Films that contain phosphorus: computed net spin moment per atom, mean nearest-neighbour distance and work function

Calculations with PBEsol in VASP were carried out for 6 films that contain phosphorus, and the resulting net spin moment per atom, mean nearest-neighbour distance and work function are collected in the table.

```
crystal,crystal structure,film,net moment per atom (μB),mean nearest-neighbour distance (Å),work function (eV)
MnP(100),Pnma,5.1 Å,1.06,2.27,4.93
Fe3NiP2(100),Pmn2_1,5.3 Å,0.81,2.21,4.80
CaFe2AsP(100),I4mm,3.9 Å,0.66,2.33,4.01
GdZr2P3(001),–,"8 Å, Zr at the surface",1.15,2.64,3.98
CaMn2P2(11-20),P-3m1,7.5 Å,0.83,2.35,3.72
La2GdP3(001),–,"8 Å, La at the surface",1.16,2.83,3.20
```

A larger net spin moment per atom mostly goes together with a larger mean nearest-neighbour distance in this table. A counterexample is given by MnP(100) and CaFe2AsP(100). Although MnP(100) has the larger net spin moment per atom (1.06 μB against 0.66 μB), a smaller mean nearest-neighbour distance is obtained for it (2.27 Å against 2.33 Å). Of all entries, La2GdP3(001) has the largest net spin moment per atom, at 1.16 μB, while CaFe2AsP(100) has the smallest net spin moment per atom, at 0.66 μB.